## Crystals of space group P4/mmm: Poisson's ratio, lattice parameter a and density

Calculations with AM05 in VASP 6.6.1 gave the Poisson's ratio, lattice parameter a and density of the 9 crystals of space group P4/mmm in this table.

\begin{tabular}{lrrr}
\hline
crystal & Poisson's ratio & a (Å) & density (g/cm³) \\
\hline
SrMgTe2 & 0.250 & 4.4872 & 4.764 \\
Sr2TiPbO6 & 0.268 & 4.1081 & 6.373 \\
SrMgS2 & 0.233 & 4.0185 & 3.191 \\
ScH2F & 0.335 & 3.8912 & 1.802 \\
SrMgO2 & 0.227 & 3.4111 & 4.281 \\
HfNbC2 & 0.202 & 3.1970 & 10.667 \\
In2Pd & 0.370 & 3.1669 & 8.944 \\
In2Ir & 0.314 & 3.0836 & 11.705 \\
Al2NiRu & 0.258 & 2.9696 & 7.088 \\
\hline
\end{tabular}

The Poisson's ratio ranges from 0.202 for HfNbC2 to 0.370 for In2Pd. In this table, Poisson's ratio and lattice parameter a show no clear relation. Those that contain magnesium, 3 in all, average 0.237 in Poisson's ratio. The remaining crystals average 0.291.